Table 1 gives calculated values of mean nearest-neighbour distance and formation energy for 7 crystals that contain cobalt. The calculations used PBEsol and were run in VASP 6.6.1.

| crystal | structure | mean nearest-neighbour distance (Å) | formation energy (eV/atom) |
|---|---|---|---|
| TaCo4Mo | P-6m2 | 2.44 | -0.15 |
| Al6CoCu | P-6m2 | 2.43 | -0.16 |
| TiCo2 | P6_3/mmc | 2.43 | -0.35 |
| CoPt3Si4 | P2_1/m | 2.36 | -0.73 |
| Co2PdRuSi8 | P4/mmm | 2.33 | -0.48 |
| CoNi3Si8 | P4/mmm | 2.31 | -0.51 |
| CoPdSeO | R3m | 2.05 | -0.38 |

In most cases, a larger mean nearest-neighbour distance goes with a higher formation energy. The trend does not hold for CoPt3Si4 relative to CoPdSeO. The mean nearest-neighbour distance is larger for CoPt3Si4 (2.36 Å) than for CoPdSeO (2.05 Å). The formation energy of CoPt3Si4 (-0.73 eV/atom) is nonetheless lower than that of CoPdSeO (-0.38 eV/atom). Of the crystals listed, TaCo4Mo has the largest mean nearest-neighbour distance, at 2.44 Å. The smallest mean nearest-neighbour distance belongs to CoPdSeO, at 2.05 Å.